### Calculated longitudinal speed of sound, Debye temperature and band gap for crystals that contain magnesium

For 11 crystals that contain magnesium, the table reports the longitudinal speed of sound, Debye temperature and band gap, computed at the PBE level in the unnamed code.

```
crystal     structure  longitudinal speed of sound (km/s)  elastic Debye temperature (K)  band gap (eV)
Mg7Zn           P-6m2                               5.210                          331.5            0.0
Li4Mg3Bi        Im-3m                               4.120                          295.3            0.0
Li4MgHg3        Im-3m                               2.679                          187.1            0.0
La4MgZn3        Im-3m                               3.554                          219.3            0.0
BaMg4Si3       P4/mmm                               6.103                          439.5            0.0
MgPb2TeSe2       Immm                               3.248                          186.3            0.3
MgTiGeSnO6         R3                               5.958                          483.0            1.2
MgCu2SiS4      Pmn2_1                               5.766                          367.5            1.6
MgSe        rock salt                               5.315                          380.1            1.8
MgMnS2          P-4m2                               5.439                          313.1            2.1
MgGa2O4           R3m                               7.247                          592.6            2.4
```

Crystals with a higher longitudinal speed of sound tend to have a higher Debye temperature as well, although the relation is not strict. BaMg4Si3 and MgTiGeSnO6 run against the tendency: with a longitudinal speed of sound of 6.103 km/s against 5.958 km/s, BaMg4Si3 has the higher longitudinal speed of sound, whereas its Debye temperature, 439.5 K against 483.0 K, is lower. Of the crystals listed, MgGa2O4 has the highest Debye temperature (592.6 K) and MgPb2TeSe2 the lowest (186.3 K).